SIESTA was used with PBE to calculate the mean nearest-neighbour distance, density of states near the Fermi level and density of the 13 crystals of space group I4/mmm tabulated below. The mean atomic mass is not a calculated result. It follows directly from the chemical formula.

\begin{tabular}{lrrrr}
\hline
crystal & mean nearest-neighbour distance (Å) & DOS within 0.2 eV of the Fermi level (states/eV per atom) & mean atomic mass (u) & density (g/cm³) \\
\hline
Zr2Ti3N5 & 2.152 & 0.4 & 39.61 & 6.09 \\
CaCu2Si2 & 2.539 & 0.3 & 44.67 & 4.49 \\
BaAl4 & 2.867 & 0.3 & 49.05 & 3.44 \\
LaAl4 & 2.760 & 0.5 & 49.37 & 3.84 \\
LaCo2B2 & 2.213 & 0.4 & 55.68 & 6.95 \\
CaRh2P2 & 2.486 & 0.6 & 61.57 & 6.37 \\
Ti2Ag & 2.842 & 0.7 & 67.87 & 6.47 \\
LaPd2Si2 & 2.630 & 0.5 & 81.58 & 7.26 \\
Ni2Au & 2.503 & 1.3 & 104.79 & 13.19 \\
YIr2Si2 & 2.559 & 0.3 & 105.90 & 10.52 \\
Zr2Au & 2.988 & 0.5 & 126.47 & 9.95 \\
LuAg2 & 2.988 & 0.4 & 130.24 & 10.61 \\
AuPdSn & 2.809 & 0.5 & 140.70 & 11.88 \\
\hline
\end{tabular}

As a rule, though not without exception, a higher mean atomic mass is accompanied by a higher density in this set. The trend does not hold for BaAl4 and Zr2Ti3N5. Although BaAl4 has the higher mean atomic mass of the two (49.05 u versus 39.61 u), its density of 3.44 g/cm³ is lower than that of Zr2Ti3N5 (6.09 g/cm³). Although the atoms of BaAl4 are heavier than those of Zr2Ti3N5, each occupies more space (23.7 Å³ against 10.8 Å³), and this is why BaAl4 has the lower density. Averaged over the 3 entries that contain gold, the density is 11.67 g/cm³, compared with 6.60 g/cm³ for the rest.